Maximum shift of a host atom, outward shift of the neighbours and defect formation energy for nitrogen vacancies

Here is what I got for 11 nitrogen vacancies. The table lists their maximum shift of a host atom, outward shift of the neighbours and defect formation energy, all calculated with PBEsol in VASP.

```
crystal     crystal structure                                                                                       defect  max. shift of a host atom (Å)  mean outward shift of neighbours (Å)  defect formation energy (eV)
TaNbN2                  P-3m1                                                                  N vacancy, cell of 35 atoms                            0.0                                  0.04                           4.0
Zr4N3                     R3m                                                    N vacancy (site 1 of 3), cell of 27 atoms                            0.1                                  0.05                           0.1
BN                     Cmc2_1                         N vacancy, +1% biaxial strain in the (11-20) plane, cell of 31 atoms                            0.1                                  0.04                           8.1
GaIn2N3                  P3m1                                                    N vacancy (site 5 of 6), cell of 35 atoms                            0.1                                 -0.09                           1.4
ScInN2                   P3m1  N vacancy (next to 1 In and 3 Sc), −1% biaxial strain in the (0001) plane, cell of 35 atoms                            0.2                                 -0.03                           3.2
AlGa2P2N                 Imm2                                                                  N vacancy, cell of 29 atoms                            0.3                                  0.11                           2.5
Sc4Al3GaN8                 Pm                                          N vacancy (next to 2 Ga and 4 Sc), cell of 31 atoms                            0.1                                  0.03                           3.4
Cu2NF                   P-4m2                                                                  N vacancy, cell of 31 atoms                            0.5                                 -0.23                          -1.2
ScAlN2                 P4/mmm                                          N vacancy (next to 2 Al and 4 Sc), cell of 31 atoms                            0.1                                  0.05                           3.7
SiGe3Sn2N8                 Cm                                                    N vacancy (site 6 of 6), cell of 27 atoms                            0.2                                  0.05                           1.9
YSc2InN4                I-4m2                                     N vacancy (next to 1 In, 3 Sc and 2 Y), cell of 31 atoms                            0.2                                  0.04                           3.0
```

I get the largest outward shift of the neighbours for the N vacancy in AlGa2P2N, 0.11 Å, and the smallest outward shift of the neighbours for the N vacancy in Cu2NF, -0.23 Å. I can't see any clear relation between the outward shift of the neighbours and the defect formation energy in this table. The defect energies are for neutral defects, with atoms exchanged with the pure elements.